**The shear modulus and mean nearest-neighbour distance of crystals of space group Imm2**

For 10 crystals of space group Imm2, we calculated the shear modulus and mean nearest-neighbour distance with PET-MAD-S 1.6, using UPET 0.3.1. The results are collected in the table that follows.

```
crystal,shear modulus (GPa),mean nearest-neighbour distance (Å)
TiSi4C5,130,1.90
TaNbVC3,156,2.16
ZrHfTi3N5,143,2.16
AlGa4P5,49,2.36
Ta2AsP,105,2.55
AlCu2Ag,44,2.62
ZnHg2Te2Se,17,2.68
Ga3In2Sb5,25,2.69
Cd4HgTe4S,13,2.73
ScHfV2W2,63,2.79
```

Crystals with a higher shear modulus tend to have a smaller mean nearest-neighbour distance. The tendency does not hold everywhere. Compared with ZnHg2Te2Se, ScHfV2W2 has a higher shear modulus (63 GPa against 17 GPa) but a larger mean nearest-neighbour distance (2.79 Å against 2.68 Å). No crystal here exceeds ScHfV2W2 in mean nearest-neighbour distance, which reaches 2.79 Å, and none falls below TiSi4C5, at 1.90 Å.